Minimum direct gaps for a set of crystals of four elements

The following values of minimum direct gaps were calculated for 12 crystals of four elements with r2SCAN+D3(BJ), using VASP. The crystal structures had been relaxed beforehand with PBE+D3(BJ). The mean atomic mass is derived from the formula of each crystal and is not a calculated quantity.

| crystal | structure | mean atomic mass (u) | minimum direct gap (eV) |
|---|---|---|---|
| GaAgH4O4 | P2/m | 24.56 | 1.46 |
| Bi2Sb2Te5Se | R3m | 137.85 | 0.19 |
| Sb2TeSeS | Pm | 96.43 | 0.39 |
| AlSb2AsP2 | Cm | 67.90 | 0.62 |
| GaInSeS | R3m | 73.89 | 1.19 |
| Sr3Ga2Cl2O5 | I4/mmm | 46.10 | 3.13 |
| Al2InB3N6 | Amm2 | 23.77 | 2.04 |
| CdPbTeSe | R3m | 131.55 | 1.16 |
| RbBH8O7 | P-1 | 12.73 | 4.48 |
| In2B4P3N3 | Amm2 | 33.99 | 0.74 |
| Bi2Sb2Te3S3 | R3m | 114.05 | 0.49 |
| GaB3P2N2 | Imm2 | 24.01 | 2.03 |

Crystals with a larger minimum direct gap tend to have a lower mean atomic mass. The tendency does not hold for GaInSeS and In2B4P3N3. Although GaInSeS has the larger minimum direct gap, 1.19 eV compared with 0.74 eV, its mean atomic mass of 73.89 u is higher than the 33.99 u of In2B4P3N3.

The minimum direct gap ranges from 0.19 eV for Bi2Sb2Te5Se to 4.48 eV for RbBH8O7. The mean minimum direct gap is 3.02 eV among the 3 crystals that contain oxygen and 0.98 eV among the others.